### Properties of arsenic-doped crystals: distance to the site's neighbours, change in volume per atom and maximum gap near the Fermi level

Calculated values of distance to the site's neighbours, change in volume per atom and maximum gap near the Fermi level are given below for 7 arsenic-doped crystals. All calculations were performed with PBE in VASP.

```
crystal,crystal structure,defect,mean distance to neighbours (Å),change in volume (%),max. gap near the Fermi level (eV)
Si2N2O,Cmc2_1,"As-doped, cell of 30 atoms",2.2934,2.659,2.829
ScPO4,I4_1/amd,"As-doped, cell of 36 atoms",1.7030,1.978,4.042
Ga3In2P5,Imm2,"As-doped, cell of 30 atoms",2.4905,0.844,0.829
KNbSe2,P6_3/mmc,"As-doped, −2% biaxial strain in the (0001) plane, cell of 32 atoms",2.6225,0.209,0.715
ZnSe,wurtzite,"As-doped, +2% biaxial strain in the (0001) plane, cell of 36 atoms",2.4415,0.050,0.959
TlAgSe,Pnma,"As-doped, cell of 24 atoms",2.6349,-0.301,0.438
Sr3SbN,Pm-3m,"As-doped, cell of 35 atoms",3.6493,-0.744,0.290
```

The distance to the site's neighbours is largest for As-doped Sr3SbN and smallest for As-doped ScPO4, with values of 3.6493 Å and 1.7030 Å respectively. When sorted by maximum gap near the Fermi level, the crystals stand in exactly the reverse order to that by distance to the site's neighbours, without exception.